Table of degree of spin polarisation near the Fermi level, net spin moment per atom and density of states near the Fermi level for crystals of space group Cmmm

Each row holds one of 6 crystals of space group Cmmm. The columns give degree of spin polarisation near the Fermi level, net spin moment per atom and density of states near the Fermi level. The values come from calculations with PBEsol in CP2K 2026.2. Relaxation of the structures was done separately, with r2SCAN.

```
crystal     degree of spin polarisation (%)  net moment per atom (μB)  DOS within 0.2 eV of the Fermi level (states/eV per atom)
BaNi3O4                               80.23                       0.3                                                       0.50
HfVO4                                100.00                       0.2                                                       0.48
Al4CoPtIr2                            13.57                       0.1                                                       0.31
Al4CoPtRh2                            25.88                       0.1                                                       0.36
Al4CoCu2Pt                            17.28                       0.1                                                       0.34
Al4CoPtRu2                             8.11                       0.0                                                       0.40
```

Of the crystals in the table, BaNi3O4 has the largest net spin moment per atom, at 0.3 μB. The smallest net spin moment per atom belongs to Al4CoPtRu2, at 0.0 μB. A larger net spin moment per atom mostly goes with a higher degree of spin polarisation near the Fermi level. This is a tendency, not a strict rule. Compare BaNi3O4 with HfVO4. The net spin moment per atom of BaNi3O4 is larger: 0.3 μB against 0.2 μB. The degree of spin polarisation near the Fermi level of BaNi3O4 is lower: 80.23 % against 100.00 %.